## The minimum direct gaps of crystals that contain magnesium, calculated

Calculated values of minimum direct gaps follow for 10 crystals that contain magnesium. Method: G0W0@PBE. Program: VASP 6.6.1. Before these calculations, each structure was relaxed using LDA. Mean atomic mass is taken from the formula rather than calculated.

```json
[
  {"crystal": "MgSnO3 (R-3)", "minimum direct gap (eV)": 4.990, "mean atomic mass (u)": 38},
  {"crystal": "MgZnO2 (P-4m2)", "minimum direct gap (eV)": 3.919, "mean atomic mass (u)": 30},
  {"crystal": "MgZn2CdO4 (P3m1)", "minimum direct gap (eV)": 1.482, "mean atomic mass (u)": 41},
  {"crystal": "MgGeN2 (R3m)", "minimum direct gap (eV)": 1.597, "mean atomic mass (u)": 31},
  {"crystal": "MgZnO2 (R-3m)", "minimum direct gap (eV)": 5.292, "mean atomic mass (u)": 30},
  {"crystal": "MgZnO2 (P4/mmm)", "minimum direct gap (eV)": 4.978, "mean atomic mass (u)": 30},
  {"crystal": "MgZn2S3 (P3m1)", "minimum direct gap (eV)": 3.775, "mean atomic mass (u)": 42},
  {"crystal": "MgO (rock salt)", "minimum direct gap (eV)": 7.640, "mean atomic mass (u)": 20},
  {"crystal": "MgBe2As2 (P-3m1)", "minimum direct gap (eV)": 3.202, "mean atomic mass (u)": 38},
  {"crystal": "MgZnSi2O6 (R3)", "minimum direct gap (eV)": 7.615, "mean atomic mass (u)": 24}
]
```

The minimum direct gap ranges from 1.482 eV for MgZn2CdO4 to 7.640 eV for MgO. As a rule, though with exceptions, a crystal with a larger minimum direct gap here has a lower mean atomic mass. One exception: MgSnO3 has a larger minimum direct gap than MgZnO2 (P-4m2), 4.990 eV against 3.919 eV, but a higher mean atomic mass, 38 u against 30 u. Among the crystals, the 7 that contain oxygen average 5.131 eV in minimum direct gap. The others average 2.858 eV.